**Minimum direct gap, density and volume per atom of crystals that contain sulfur**

For 15 crystals that contain sulfur, the table gives minimum direct gap, density and volume per atom. The values come from r2SCAN+rVV10 calculations run in the unnamed plane-wave code. Unlike the other columns, the mean atomic mass needs no calculation beyond the formula.

| crystal | structure | mean atomic mass (u) | minimum direct gap (eV) | density (g/cm³) | volume per atom (Å³) |
|---|---|---|---|---|---|
| MgS | Cmcm | 28 | 3.8 | 2.3 | 19.98 |
| ZnS | wurtzite | 49 | 2.8 | 4.2 | 19.36 |
| AlS | P6_3/mmc | 30 | 2.7 | 2.2 | 21.83 |
| CaTi2PbSO5 | Amm2 | 46 | 2.1 | 5.2 | 14.57 |
| Ga3SeS2 | C2/m | 59 | 1.8 | 4.3 | 22.64 |
| Cu2SiS3 | Cmc2_1 | 42 | 1.7 | 4.0 | 17.25 |
| W2MoS6 | P3m1 | 73 | 1.6 | 6.7 | 18.10 |
| CrMoSO5 | Pm | 33 | 1.4 | 3.2 | 16.69 |
| La4Te3S3 | R3m | 103 | 1.3 | 5.1 | 33.71 |
| HfSeS | P-3m1 | 97 | 1.3 | 6.7 | 23.77 |
| Ga2S3 | R-3 | 47 | 1.3 | 4.2 | 18.48 |
| PbS | P4/nmm | 120 | 1.1 | 7.7 | 25.86 |
| PbAs2Te2S2 | R-3m | 97 | 0.6 | 6.2 | 25.81 |
| Pb7SeS6 | C2/m | 123 | 0.6 | 7.7 | 26.60 |
| Li12Sc4SO11 | Amm2 | 17 | 0.3 | 2.4 | 11.60 |

Close in density, at 5.2 g/cm³ and 5.1 g/cm³, the crystals CaTi2PbSO5 and La4Te3S3 are far apart in mean atomic mass, at 46 u and 103 u. Crystals with a higher density mostly have a higher mean atomic mass as well. W2MoS6 and La4Te3S3 go against this: W2MoS6 has the higher density of the two (6.7 g/cm³ against 5.1 g/cm³), yet its mean atomic mass is lower, 73 u against 103 u. La4Te3S3 has heavier atoms than W2MoS6, yet it is less dense because they take up more room, with a volume per atom of 33.71 Å³ against 18.10 Å³. Density is mean atomic mass over volume per atom, so the extra volume outweighs the extra mass. The mean density is 6.7 g/cm³ among the 4 crystals that contain lead and 4.1 g/cm³ among the others.

Such calculations leave open whether all of these crystals can be made, since some exist only on paper.